The table below holds calculated values of estimated Vickers hardness and elastic constant C12 for 10 crystals of space group P-4m2. All of them come from PET-OMAD-S runs in UPET 0.3.1.

| crystal | estimated Vickers hardness (GPa) | C12 (GPa) |
|---|---|---|
| AlGa2InAs4 | 4.8 | 26.4 |
| InBSb2 | 4.1 | 42.1 |
| GeC3 | 33.6 | 46.5 |
| GaIn3P4 | 5.0 | 32.1 |
| Si3Sn | 5.3 | 34.5 |
| GaBSb2 | 5.8 | 28.6 |
| SiSn3 | 3.1 | 24.4 |
| GaAl3As4 | 5.5 | 25.9 |
| AlIn3Sb4 | 3.2 | 17.1 |
| GaIn3N4 | 8.7 | 64.8 |

The elastic constant C12 peaks at 64.8 GPa for GaIn3N4 and bottoms out at 17.1 GPa for AlIn3Sb4. Crystals with a higher estimated Vickers hardness mostly have a higher elastic constant C12 as well. GaAl3As4 breaks the pattern relative to InBSb2. Its estimated Vickers hardness is higher (5.5 GPa against 4.1 GPa), and still its elastic constant C12 is lower (25.9 GPa against 42.1 GPa).